What follows is a table of 14 films with (110) faces with their mean nearest-neighbour distance and surface energy. None of the values is measured. All were calculated at the PET-OMat-S level using UPET.

```
crystal        crystal structure    film  mean nearest-neighbour distance (Å)  surface energy (J/m²)
ZnSe(110)            zinc blende   8.0 Å                               2.4310                   0.30
Li2AuSn(110)               F-43m   9.1 Å                               2.7204                   0.61
InP(110)             zinc blende   6.3 Å                               2.5603                   0.62
Pd2BC2(110)               I4/mmm   4.1 Å                               1.7091                   0.86
LuAu(110)              CsCl type   7.4 Å                               2.9711                   0.97
ZnCu(110)              CsCl type   6.3 Å                               2.5446                   1.08
ZnO(110)               rock salt   6.0 Å                               2.0235                   1.29
MoAs(110)                 I4_1md   7.1 Å                               2.4788                   1.54
Al3NiRu(110)                I4mm   8.7 Å                               2.4899                   1.61
Cu(110)                      fcc  14.2 Å                               2.5141                   1.70
WSiGe(110)                P4/mmm   4.6 Å                               2.5771                   1.71
Fe3CoNi2(110)               Pmmm   6.2 Å                               2.4859                   2.15
Ta(110)                      bcc   9.3 Å                               2.7840                   2.21
CrRu2Si(110)             Heusler   4.1 Å                               2.4688                   2.37
```

If we set the mean nearest-neighbour distance against the surface energy, no clear pattern emerges for these crystals. No crystal in the table exceeds LuAu(110) in mean nearest-neighbour distance, which reaches 2.9711 Å there, and none falls below Pd2BC2(110), at 1.7091 Å.